The formation energy and mean nearest-neighbour distance shown below were not measured but calculated, with PBE in VASP, for 11 crystals of four elements. The mean atomic mass in the table is not a result of the calculations. It follows directly from the chemical formula.

```
crystal      structure  mean atomic mass (u)  formation energy (eV/atom)  mean nearest-neighbour distance (Å)
ScCrAu2O4        P-3m1                  69.4                     −1.7352                                2.067
Al2GaIn4P7         R3m                  57.1                     −0.3404                                2.457
NaSc2AgSe4      P4/mmm                  67.1                     −1.1619                                2.759
Ta2Nb4HgSn          Pm                 131.6                      0.0413                                2.718
Zr2HfNb2O10       R-3m                  47.1                     −2.9590                                2.179
HfTi2NbN4         Pmm2                  52.9                     −1.5553                                2.148
Zn2Cd3HgSe6         Cm                  95.2                     −0.5592                                2.570
TaBiSb2O10          Pm                  56.7                     −1.4291                                1.979
CaSc2Si2O8       P-3c1                  24.2                     −3.1193                                1.748
CoIrW2Mo4           Pm                 125.3                      0.0114                                2.525
Cs2ZnSnBr6        I4/m                  92.9                     −1.3030                                2.947
```

As a rule of thumb for this table, a higher formation energy mostly comes with a higher mean atomic mass, even if not every pair of crystals follows it. An exception can be found in Al2GaIn4P7 and Cs2ZnSnBr6. With −0.3404 eV/atom, Al2GaIn4P7 has a higher formation energy than Cs2ZnSnBr6 with −1.3030 eV/atom, yet its mean atomic mass (57.1 u) is lower than the mean atomic mass of Cs2ZnSnBr6 (92.9 u).

We should add that calculations alone do not show whether all of these crystals can be made. Several of them are so far purely theoretical.